The following table holds calculated values of the volume per atom and density for 11 elemental crystals. The calculations were done with SVWN5 in VASP.

| crystal | volume per atom (Å³) | density (g/cm³) |
|---|---|---|
| Ge (diamond) | 22.19 | 5.4 |
| Si (diamond) | 19.79 | 2.4 |
| Au (fcc) | 16.55 | 19.8 |
| Ag (fcc) | 15.94 | 11.2 |
| Al (fcc) | 15.90 | 2.8 |
| Re (hcp) | 14.34 | 21.6 |
| Pd (fcc) | 14.10 | 12.5 |
| Os (hcp) | 13.74 | 23.0 |
| Ru (hcp) | 13.08 | 12.8 |
| C (diamond) | 5.52 | 3.6 |
| C (P6_3/mmc) | 5.52 | 3.6 |

No clear relation between the volume per atom and the density can be seen in this table. The mean atomic mass, taken in u, divided by the volume per atom, taken in Å³, gives the density once it is multiplied by 1.6605, which yields g/cm³. The volume per atom is almost equal for Re (14.34 Å³) and Pd (14.10 Å³), whereas the density differs clearly, at 21.6 g/cm³ against 12.5 g/cm³.